## Calculated minimum direct gap, mean nearest-neighbour distance and surface energy for films that contain indium

For 15 films that contain indium, the minimum direct gap, mean nearest-neighbour distance and surface energy were calculated with PBE using the unnamed code, and the results are collected in the table below.

```
crystal               crystal structure    film  minimum direct gap (eV)  mean nearest-neighbour distance (Å)  surface energy (J/m²)
Y2ScInN4(100)                     I-4m2  12.0 Å                    1.146                                2.293                   0.88
Sc3InN4(110)                     P4/mmm   9.1 Å                    1.088                                2.207                   1.00
Al3GaInAs5(11-20)                   R3m   6.2 Å                    0.510                                2.487                   0.63
YScAlInN4(010)                       Cm   8.8 Å                    1.316                                1.996                   1.07
AlInCu2O4(10-10)                  P-3m1   5.4 Å                    1.091                                1.883                   0.52
In5AsP4(100)                       Imm2   8.5 Å                    1.124                                2.565                   0.55
Al3In3Sb2AsP3(10-10)               P31m   6.3 Å                    0.955                                2.498                   0.38
InAs(110)                   zinc blende   8.8 Å                    0.786                                2.657                   0.44
In2AsP(11-20)                       R3m   6.4 Å                    0.918                                2.591                   0.54
YScInN3(11-20)                     P3m1   8.4 Å                    0.766                                2.193                   1.97
GaIn4As5(100)                      Imm2   8.6 Å                    0.839                                2.588                   0.45
InN(11-20)                     wurtzite   7.2 Å                    0.623                                2.121                   1.24
In2CS(11-20)                        R3m   5.8 Å                    0.406                                2.264                   0.80
Ga2InAs2P(11-20)                   P3m1  10.3 Å                    0.942                                2.468                   0.47
YGaIn2N4(010)                        Cm   7.1 Å                    0.912                                2.031                   1.06
```

Of the crystals listed, InAs(110) has the largest mean nearest-neighbour distance, at 2.657 Å, and AlInCu2O4(10-10) the smallest mean nearest-neighbour distance, at 1.883 Å. On balance, a higher surface energy goes with a smaller mean nearest-neighbour distance in this set. Y2ScInN4(100) and AlInCu2O4(10-10) illustrate an exception: the surface energy of Y2ScInN4(100) (0.88 J/m²) is higher than that of AlInCu2O4(10-10) (0.52 J/m²), but the mean nearest-neighbour distance of Y2ScInN4(100) (2.293 Å) is larger than that of AlInCu2O4(10-10) (1.883 Å).